Table of ionisation energy and electron affinity for films with (11-20) faces

The table lists the ionisation energy and electron affinity of 10 films with (11-20) faces, calculated with revPBE+D3(BJ) in CP2K 2026.2. Lattice parameters and atomic positions were fixed at the values from a PBE relaxation.

| crystal | crystal structure | film | ionisation energy (eV) | electron affinity (eV) |
|---|---|---|---|---|
| InN(11-20) | wurtzite | 5.3 Å | 5.1 | 4.657 |
| Al2AsP(11-20) | R3m | 9.9 Å | 5.4 | 4.428 |
| InAlN2(11-20) | P3m1 | 5.0 Å | 5.0 | 4.295 |
| AlH3(11-20) | R-3c | 6.7 Å | 6.6 | 4.283 |
| Si2GeC(11-20) | R3m | 3.6 Å | 5.1 | 4.236 |
| InBP2(11-20) | R3m | 5.5 Å | 4.1 | 3.996 |
| GaIn4Sb3As2(11-20) | R3m | 9.0 Å | 4.6 | 3.929 |
| AlB3N4(11-20) | P3m1 | 4.1 Å | 5.1 | 3.378 |
| CdTe(11-20) | wurtzite | 7.0 Å | 5.1 | 3.111 |
| LaGaO3(11-20) | R-3c | 5.6 Å | 5.7 | 2.759 |

InN(11-20) has the largest electron affinity (4.657 eV) and LaGaO3(11-20) the smallest electron affinity (2.759 eV). Knowing the electron affinity of a crystal here says little about its ionisation energy.